# Overview of the calculated mean nearest-neighbour distance and surface energy of films with (11-20) faces

For 13 films with (11-20) faces, the mean nearest-neighbour distance and surface energy were calculated with r2SCAN. The calculations were performed with VASP 6.6.1, and the results are collected in the table.

| crystal | crystal structure | film | mean nearest-neighbour distance (Å) | surface energy (J/m²) |
|---|---|---|---|---|
| KSn2AsBr2(11-20) | P-6m2 | 4.2 Å | 2.872 | 0.2 |
| InSb(11-20) | wurtzite | 9.4 Å | 2.816 | 0.4 |
| Ca2TeSe(11-20) | R3m | 4.7 Å | 2.798 | 0.4 |
| Ge2TeSe(11-20) | R3m | 8.2 Å | 2.626 | 0.3 |
| AlInAs2(11-20) | R3m | 6.3 Å | 2.486 | 0.7 |
| NaCu4S4(11-20) | P-3m1 | 7.5 Å | 2.248 | 0.5 |
| LaLuO3(11-20) | P3m1 | 3.7 Å | 2.151 | 1.1 |
| HfNbC2(11-20) | P-6m2 | 6.4 Å | 2.132 | 3.5 |
| WMoN2(11-20) | P-6m2 | 7.1 Å | 2.112 | 2.0 |
| InN(11-20) | wurtzite | 3.6 Å | 2.056 | 1.3 |
| SiGe2C(11-20) | P3m1 | 7.1 Å | 2.046 | 0.8 |
| NbVC(11-20) | P3m1 | 7.5 Å | 2.021 | 3.2 |
| TaSi2C3(11-20) | P3m1 | 4.2 Å | 1.768 | 1.2 |

The surface energies and mean nearest-neighbour distances in the table are broadly anticorrelated: crystals with a higher surface energy mostly show a smaller mean nearest-neighbour distance. An exception to this trend is HfNbC2(11-20): its surface energy is higher than that of TaSi2C3(11-20) (3.5 J/m² vs 1.2 J/m²), yet its mean nearest-neighbour distance is larger (2.132 Å vs 1.768 Å). A further exception is found for WMoN2(11-20) and SiGe2C(11-20): WMoN2(11-20) has the higher surface energy of the two (2.0 J/m² against 0.8 J/m²), yet its mean nearest-neighbour distance (2.112 Å) is larger than that of SiGe2C(11-20) (2.046 Å).